This table lists the formation energy and band gap of 19 crystals of space group P-3m1 that contain oxygen. The values were calculated with r2SCAN in GPAW.

| crystal | formation energy (eV/atom) | band gap (eV) |
|---|---|---|
| YScAl2O6 | −3.5160 | 4.72 |
| SiGeO4 | −2.1992 | 4.69 |
| Zr2HfO6 | −3.7134 | 3.95 |
| ScAl2BiO6 | −2.7660 | 2.36 |
| SiCO4 | −1.4223 | 2.34 |
| YAl2BiO6 | −2.7826 | 2.32 |
| La2YScO6 | −3.3734 | 2.14 |
| Sr3SeO2 | −2.6136 | 2.11 |
| Ba2SrSn3O9 | −2.4527 | 1.75 |
| Bi2O3 | −1.1615 | 1.44 |
| W2MoO9 | −2.1667 | 0.61 |
| Sr3Sc2HfO9 | −3.2010 | 0.00 |
| Ba2MnCoO6 | −2.2573 | 0.00 |
| Ca3Sc2HfO9 | −3.0748 | 0.00 |
| Hf2NbO6 | −3.3121 | 0.00 |
| Sr3Sc2ZrO9 | −3.1839 | 0.00 |
| Sr3Sc2TiO9 | −3.1610 | 0.00 |
| Ba3NbSn2O9 | −2.6263 | 0.00 |
| LaTiAl2O6 | −3.0940 | 0.00 |

The formation energy of SiGeO4 (−2.1992 eV/atom) is almost equal to that of W2MoO9 (−2.1667 eV/atom). Yet the band gap differs clearly, with 4.69 eV for SiGeO4 and 0.61 eV for W2MoO9. There is no obvious pattern linking the formation energy to the band gap in these data.